This page collects Poisson's ratio, Young's modulus and elastic constant C44 for 18 crystals of three elements. All values come from MACE-MPA-0 calculations in MACE 0.3.16.

| crystal | structure | Poisson's ratio | Young's modulus (GPa) | C44 (GPa) |
|---|---|---|---|---|
| GaCuS2 | P6_3/mmc | 0.3643 | 58 | 8 |
| Sn2PbO4 | P4_2/mbc | 0.3541 | 37 | 18 |
| BaTiSe3 | cubic perovskite | 0.3174 | 56 | 21 |
| TiSn3S8 | R-3m | 0.2670 | 67 | 23 |
| Sn6SeS5 | P-3m1 | 0.3359 | 55 | 33 |
| Ga2CdO4 | I-4 | 0.3276 | 74 | 40 |
| TiFeTe | half-Heusler | 0.3584 | 158 | 50 |
| Mo6SiAs | Pm-3 | 0.3767 | 203 | 60 |
| Sc6In2O | Fm-3m | 0.2346 | 116 | 62 |
| BaZrO3 | cubic perovskite | 0.2601 | 215 | 76 |
| Zr2InSi | P6_3/mmc | 0.3063 | 112 | 79 |
| Ta2CoW | Heusler | 0.3475 | 228 | 82 |
| Sc3In2N5 | R-3m | 0.2471 | 265 | 88 |
| LaNbC2 | P4/mmm | 0.2776 | 232 | 96 |
| HfTa2N3 | P-3m1 | 0.4024 | 178 | 103 |
| Hf3AlC2 | P6_3/mmc | 0.2275 | 288 | 110 |
| Fe9NiPd2 | P4/mmm | 0.3496 | 161 | 110 |
| FeCo6Pt7 | P4/mmm | 0.2985 | 282 | 133 |

In most cases, a higher Young's modulus goes together with a higher elastic constant C44. Compare Ta2CoW with Fe9NiPd2: Ta2CoW has the higher Young's modulus, 228 GPa against 161 GPa, while its elastic constant C44 of 82 GPa is lower than the 110 GPa of Fe9NiPd2.

Mo6SiAs and Zr2InSi likewise go against it. With 203 GPa, Mo6SiAs has a higher Young's modulus than Zr2InSi with 112 GPa, yet the elastic constant C44 of Mo6SiAs (60 GPa) is lower than that of Zr2InSi (79 GPa). On average, the Young's modulus comes to 53 GPa for the 3 crystals that contain tin and to 175 GPa for the rest.